Below are volume per atom and density of 9 crystals of two elements. None of the values is measured. They were computed in UPET 0.3.1 with PET-OMat-S. Unlike the other columns, the mean atomic mass is taken from the formula.

| crystal | structure | volume per atom (Å³) | density (g/cm³) | mean atomic mass (u) |
|---|---|---|---|---|
| TaV | CsCl type | 15.93 | 12.09 | 115.9 |
| Ga2Au | antifluorite | 19.83 | 9.39 | 112.1 |
| Al2Ru3 | P-6m2 | 15.70 | 7.56 | 71.4 |
| SnO2 | fluorite | 11.38 | 7.33 | 50.2 |
| PdSe2 | Pnnm | 21.14 | 6.92 | 88.1 |
| Nb2Se3 | P2_1/m | 20.85 | 6.73 | 84.5 |
| LaGa | Cmcm | 28.04 | 6.18 | 104.3 |
| GeC | Pmma | 12.46 | 5.64 | 42.3 |
| Y2O3 | R-3c | 14.75 | 5.08 | 45.2 |

No crystal here exceeds TaV in density, at 12.09 g/cm³. None falls below Y2O3, at 5.08 g/cm³. Sorting by mean atomic mass roughly sorts by density too. The crystals with a higher mean atomic mass mostly show a higher density. The trend fails for LaGa and Al2Ru3. By mean atomic mass, LaGa is ahead: 104.3 u against 71.4 u. By density, the result is lower for LaGa: 6.18 g/cm³ against 7.56 g/cm³. LaGa falls below Al2Ru3 in density. It does so with the heavier atoms. The explanation is volume per atom: 28.04 Å³ for LaGa, 15.70 Å³ for Al2Ru3. Density is mean atomic mass divided by that volume.